For 14 zinc-doped crystals that contain arsenic, change in volume per atom and substitution energy were calculated with MACE-MPA-0 in MACE. The table sums up what came out.

| crystal | crystal structure | defect | change in volume (%) | substitution energy (eV) |
|---|---|---|---|---|
| B4AsN3 | Pmm2 | Zn-doped, cell of 32 atoms | 4.7 | 1.85 |
| GaAlAs2 | P3m1 | Zn-doped, cell of 36 atoms | 0.7 | 0.85 |
| Fe2As | P4/nmm | Zn-doped, cell of 24 atoms | 1.2 | 0.67 |
| AlGaInAs3 | Pm | Zn-doped, cell of 24 atoms | 0.6 | 0.47 |
| Al2Ga3As5 | Imm2 | Zn-doped, cell of 30 atoms | 0.6 | 0.44 |
| Al3Ga4As7 | C2 | Zn-doped, cell of 28 atoms | 0.6 | 0.42 |
| AlGa2As3 | Imm2 | Zn-doped, cell of 30 atoms | 0.5 | 0.36 |
| AlGaSbAs | R3m | Zn-doped, cell of 28 atoms | 0.1 | 0.31 |
| Ga2In6As7P | Pm | Zn-doped, cell of 32 atoms | −0.1 | 0.19 |
| Ga2SbAs | P-4m2 | Zn-doped, cell of 32 atoms | −0.3 | 0.11 |
| CdSnAs2 | R-3m | Zn-doped, cell of 28 atoms | −1.2 | 0.08 |
| CdAs2 | I4_122 | Zn-doped, cell of 24 atoms | −1.6 | 0.07 |
| Ga2InSbAs2 | Imm2 | Zn-doped, −1% biaxial strain in the (001) plane, cell of 30 atoms | −0.1 | 0.02 |
| GaIn2As2P | Imm2 | Zn-doped, cell of 30 atoms | −1.6 | −0.01 |

- Sorting by substitution energy mostly sorts by change in volume per atom as well: crystals with a higher substitution energy generally show a larger change in volume per atom.
- Zn-doped CdSnAs2 and Zn-doped Ga2InSbAs2 are a case where it does not hold. Zn-doped CdSnAs2 has 0.08 eV for substitution energy and Zn-doped Ga2InSbAs2 has 0.02 eV, yet the change in volume per atom of Zn-doped CdSnAs2 is smaller, at −1.2 % against −0.1 %.
- Zn-doped B4AsN3 comes out on top for substitution energy with 1.85 eV, while Zn-doped GaIn2As2P sits at the bottom with −0.01 eV.

For the record, the defects carry no charge, and the energies assume atoms are exchanged with the pure elements.